For 9 elemental crystals, the Fermi velocity and density of states near the Fermi level were calculated with revPBE using PySCF, and the results are collected in the following table. Structural relaxation had already been done with PBE, and the calculations use those structures.

| crystal | mean Fermi velocity (×10⁵ m/s) | DOS within 0.2 eV of the Fermi level (states/eV per atom) |
|---|---|---|
| Pd (fcc) | 2.7 | 2.241 |
| Lu (hcp) | 2.9 | 1.740 |
| Ta (hcp) | 4.7 | 1.292 |
| Nb (bcc) | 5.6 | 1.539 |
| Ta (fcc) | 5.6 | 1.196 |
| Ta (bcc) | 5.9 | 1.336 |
| Cu (hcp) | 9.9 | 0.324 |
| Au (bcc) | 14.0 | 0.287 |
| Ag (fcc) | 14.1 | 0.271 |

In most cases, a crystal with a higher density of states near the Fermi level has a lower Fermi velocity. Against this trend, Nb has a higher density of states near the Fermi level than Ta (hcp) (1.539 states/eV per atom and 1.292 states/eV per atom), but a Fermi velocity that is higher, 5.6 ×10⁵ m/s as opposed to 4.7 ×10⁵ m/s.